The table lists the mean nearest-neighbour distance and maximum zone-centre phonon frequency without LO shift of 12 crystals that contain zinc, all calculated with MACE-MPA-0 in MACE.

```
crystal       structure  mean nearest-neighbour distance (Å)  max. phonon at Γ, no LO shift (cm⁻¹)
ZnGa2GeO6          I4/m                                1.896                                1107.8
Zn2Co6SeC        P4/mmm                                2.092                                 915.8
ZnTeO4             Pnma                                1.880                                 769.3
Sr2ZnTeO6          I4/m                                2.105                                 687.8
ZnAg2O4        I4_1/amd                                2.006                                 590.7
Mg2Zn3O5             Cm                                1.993                                 538.8
Mg2ZnGeO4          P4mm                                2.119                                 529.3
MgZnPbN2           P2/c                                2.222                                 498.6
MgTi4ZnS8         F-43m                                2.384                                 374.1
MgZn2       cubic Laves                                2.751                                 231.2
ZnAlC      half-Heusler                                2.281                                 224.4
Er2ZnSi          P4/mmm                                3.027                                 198.7
```

The maximum zone-centre phonon frequency without LO shift ranges from 198.7 cm⁻¹ for Er2ZnSi up to 1107.8 cm⁻¹ for ZnGa2GeO6. On the whole, the mean nearest-neighbour distance is smaller where the maximum zone-centre phonon frequency without LO shift is higher, although the rule is not strict. Zn2Co6SeC and Mg2Zn3O5 provide a counterexample. The maximum zone-centre phonon frequency without LO shift of Zn2Co6SeC is higher (915.8 cm⁻¹ against 538.8 cm⁻¹), but the mean nearest-neighbour distance of Zn2Co6SeC is larger (2.092 Å against 1.993 Å). The 6 crystals that contain oxygen have a mean maximum zone-centre phonon frequency without LO shift of 703.9 cm⁻¹, against 407.1 cm⁻¹ for the others.